# Reading a table of distance to the site's neighbours and substitution energy for point defects in crystals that contain zirconium

We calculated the distance to the site's neighbours and substitution energy of 10 point defects in crystals that contain zirconium with PET-OMat-S, running the calculations in UPET 0.3.1. The table gathers the results.

```json
[
  {"crystal": "Zr3Hf2S10", "crystal structure": "–", "defect": "P-doped, sheet, cell of 30 atoms", "mean distance to neighbours (Å)": 2.5649, "substitution energy (eV)": 2.514},
  {"crystal": "ZrTa4C5", "crystal structure": "R-3m", "defect": "Cl-doped, cell of 40 atoms", "mean distance to neighbours (Å)": 2.5178, "substitution energy (eV)": 2.386},
  {"crystal": "Zr2Rh", "crystal structure": "I4/mcm", "defect": "Pd-doped, cell of 24 atoms", "mean distance to neighbours (Å)": 2.8406, "substitution energy (eV)": 0.281},
  {"crystal": "ZrZn2", "crystal structure": "cubic Laves", "defect": "In-doped, cell of 24 atoms", "mean distance to neighbours (Å)": 2.7234, "substitution energy (eV)": 0.150},
  {"crystal": "LiZrAlPd", "crystal structure": "F-43m", "defect": "Y-doped, cell of 32 atoms", "mean distance to neighbours (Å)": 2.8247, "substitution energy (eV)": 0.006},
  {"crystal": "ZrNbN2", "crystal structure": "P-3m1", "defect": "Se-doped, cell of 32 atoms", "mean distance to neighbours (Å)": 2.4825, "substitution energy (eV)": 4.103},
  {"crystal": "ZrTiSe4", "crystal structure": "–", "defect": "Sb-doped, sheet, cell of 36 atoms", "mean distance to neighbours (Å)": 2.8952, "substitution energy (eV)": 2.085},
  {"crystal": "ZrGa3", "crystal structure": "I4/mmm", "defect": "Sc-doped, cell of 36 atoms", "mean distance to neighbours (Å)": 2.9347, "substitution energy (eV)": 0.202},
  {"crystal": "ZrMo2", "crystal structure": "cubic Laves", "defect": "Hf-doped, cell of 24 atoms", "mean distance to neighbours (Å)": 3.1842, "substitution energy (eV)": -0.079},
  {"crystal": "ZrSeS", "crystal structure": "–", "defect": "P-doped, sheet, cell of 36 atoms", "mean distance to neighbours (Å)": 2.5418, "substitution energy (eV)": 2.140}
]
```

As a rough rule, crystals with a larger distance to the site's neighbours tend to have a lower substitution energy. The trend breaks for Sb-doped ZrTiSe4 and In-doped ZrZn2: Sb-doped ZrTiSe4 has a larger distance to the site's neighbours (2.8952 Å, against 2.7234 Å for In-doped ZrZn2), but the substitution energy of Sb-doped ZrTiSe4 is higher, at 2.085 eV against 0.150 eV. A second case worth looking at involves Sc-doped ZrGa3 and Y-doped LiZrAlPd. Here Sc-doped ZrGa3 has the larger distance to the site's neighbours, with 2.9347 Å against 2.8247 Å for Y-doped LiZrAlPd. Its substitution energy, however, is higher, at 0.202 eV compared with 0.006 eV for Y-doped LiZrAlPd. Scanning the distance to the site's neighbours column, you will find the largest value for Hf-doped ZrMo2, at 3.1842 Å, and the smallest for Se-doped ZrNbN2, at 2.4825 Å.

All defects are taken as neutral. Their energies refer to atoms exchanged with the pure elements.